## Table of longitudinal speed of sound, mean nearest-neighbour distance, Debye temperature and shear modulus for crystals that contain rhenium

For 11 crystals that contain rhenium, we calculated the longitudinal speed of sound, mean nearest-neighbour distance, Debye temperature and shear modulus with SevenNet-l3i5 in SevenNet 0.13.0, and the results are listed in the table.

```
crystal      structure  longitudinal speed of sound (km/s)  mean nearest-neighbour distance (Å)  elastic Debye temperature (K)  shear modulus (GPa)
AgReO4          I4_1/a                               2.163                                1.888                          106.5                  4.0
LiReO4           Fd-3m                               3.166                                1.808                          187.2                  9.1
MnIn4Ni8Re3      Pm-3m                               4.146                                2.571                          235.8                 32.4
Y2AlRe2Sb         Amm2                               4.452                                2.757                          253.2                 39.8
RuRe5            P-62m                               4.960                                2.749                          283.3                 82.1
NbReP             Pnma                               5.508                                2.481                          285.3                 49.8
Ru2Re             Cmcm                               5.745                                2.682                          348.8                 95.3
AlRe2B2           Cmmm                               4.693                                2.142                          361.1                 73.5
BaSrLiReO6       F-43m                               4.766                                2.122                          361.4                 42.6
Ru5Re            P-62m                               5.902                                2.676                          362.2                 92.0
Fe2Re         P6_3/mmc                               5.550                                2.433                          438.7                126.4
```

The highest Debye temperature in the table belongs to Fe2Re, at 438.7 K, and the lowest to AgReO4, at 106.5 K. In most cases, going to a crystal with a higher shear modulus also brings a higher Debye temperature. The tendency does not hold everywhere. Take RuRe5 and BaSrLiReO6: RuRe5 has the higher shear modulus, 82.1 GPa against 42.6 GPa, but its Debye temperature of 283.3 K is lower than the 361.4 K of BaSrLiReO6.